Formation energy, mean nearest-neighbour distance, band gap and density across crystals that contain sodium, computed values

Each of the 19 crystals that contain sodium in the table was calculated with PBEsol in GPAW, and the columns give the formation energy, mean nearest-neighbour distance, band gap and density that came out.

\begin{tabular}{lrrrr}
\hline
crystal & formation energy (eV/atom) & mean nearest-neighbour distance (Å) & band gap (eV) & density (g/cm³) \\
\hline
Na4TiSiF12 (R-3m) & -3.051 & 1.98 & 5.06 & 2.914 \\
NaLi3H4 (Pmmm) & -0.344 & 2.05 & 3.13 & 1.045 \\
NaScTi2O6 (Fm-3m) & -2.737 & 2.06 & 1.20 & 3.909 \\
Na3YF6 (Fm-3m) & -3.127 & 2.32 & 5.26 & 2.806 \\
NaZnAs (P4/nmm) & -0.398 & 2.72 & 0.44 & 4.538 \\
NaAuTe4 (P2/c) & -0.226 & 2.75 & 0.22 & 6.581 \\
NaInSe2 (I4/mcm) & -0.781 & 2.77 & 1.25 & 5.002 \\
NaSbS2 (R-3m) & -0.691 & 2.78 & 0.88 & 3.881 \\
NaMgCuTe2 (P-4m2) & -0.433 & 2.81 & 1.01 & 4.479 \\
KNaAl2Ge2 (P4mm) & -0.189 & 2.82 & 0.00 & 3.081 \\
Na2S (P6\_3/mmc) & -0.992 & 2.82 & 1.70 & 2.163 \\
Na2HgCl3 (P-3m1) & -1.256 & 2.84 & 0.00 & 4.154 \\
BaNa2S2 (P-3m1) & -1.496 & 2.88 & 2.91 & 3.101 \\
NaYSe2 (R-3m) & -1.722 & 2.88 & 1.72 & 4.502 \\
NaCaLaBr6 (P312) & -2.030 & 2.90 & 3.83 & 3.827 \\
Na2AgSbBr6 (Fm-3m) & -0.930 & 2.95 & 0.55 & 3.808 \\
NaLiTe2 (P6\_3/mmc) & -0.650 & 2.98 & 0.00 & 4.332 \\
Na2MgSn (P6\_3/mmc) & -0.219 & 3.09 & 0.00 & 2.893 \\
NaSb (P4/mmm) & -0.307 & 3.25 & 0.00 & 4.767 \\
\hline
\end{tabular}

There is a tendency in the table: a larger band gap mostly comes with a lower formation energy. Compare NaLi3H4 with Na2HgCl3. Although NaLi3H4 has a larger band gap (3.13 eV versus 0.00 eV), its formation energy is higher (-0.344 eV/atom versus -1.256 eV/atom).

As a rule, PBEsol underestimates band gaps compared with measurement.